Table of films with (11-20) faces with their surface energy and mean nearest-neighbour distance

For 21 films with (11-20) faces, the table gives surface energy and mean nearest-neighbour distance. Everything in it was computed with MACE-MPA-0 in MACE.

| crystal | crystal structure | film | surface energy (J/m²) | mean nearest-neighbour distance (Å) |
|---|---|---|---|---|
| ZnCdSe2(11-20) | P3m1 | 4.2 Å | 0.19 | 2.46 |
| Ga2InB2Sb5(11-20) | R3m | 6.1 Å | 0.20 | 2.36 |
| GeSnSb2(11-20) | R3m | 9.7 Å | 0.21 | 2.75 |
| In2AsN(11-20) | P3m1 | 7.7 Å | 0.25 | 2.27 |
| CdZnS2(11-20) | R3m | 7.9 Å | 0.31 | 2.37 |
| GaIn4Sb5(11-20) | R3m | 4.6 Å | 0.33 | 2.77 |
| Al2BiAs(11-20) | R3m | 6.3 Å | 0.36 | 2.54 |
| Ga4SbAsP2(11-20) | R3m | 8.0 Å | 0.50 | 2.42 |
| GaAlAs2(11-20) | R3m | 4.0 Å | 0.59 | 2.44 |
| NaLi5P2(11-20) | P3m1 | 10.8 Å | 0.59 | 2.53 |
| Al2AsP(11-20) | R-3m | 16.4 Å | 0.68 | 2.48 |
| AlCuAg(11-20) | P3m1 | 4.2 Å | 0.97 | 2.55 |
| Ag3Pd(11-20) | P-6m2 | 4.2 Å | 1.01 | 2.80 |
| ScAlN2(11-20) | P3m1 | 6.7 Å | 1.41 | 1.89 |
| TaCr3CN3(11-20) | P3m1 | 5.5 Å | 1.67 | 1.92 |
| CoCuPt(11-20) | P3m1 | 6.6 Å | 1.79 | 2.47 |
| TaCu(11-20) | R-3m | 9.8 Å | 1.83 | 2.65 |
| Ti(11-20) | P6/mmm | 11.3 Å | 1.84 | 2.67 |
| TaN(11-20) | WC type | 8.8 Å | 2.68 | 2.13 |
| ZrVC2(11-20) | R-3m | 4.7 Å | 2.71 | 2.09 |
| ZrTaC2(11-20) | R-3m | 4.8 Å | 3.15 | 2.21 |

There's no clear trend linking the surface energy to the mean nearest-neighbour distance among these crystals. Taking the 3 crystals that contain carbon as one group, their mean surface energy is 2.51 J/m², while the other crystals average 0.87 J/m².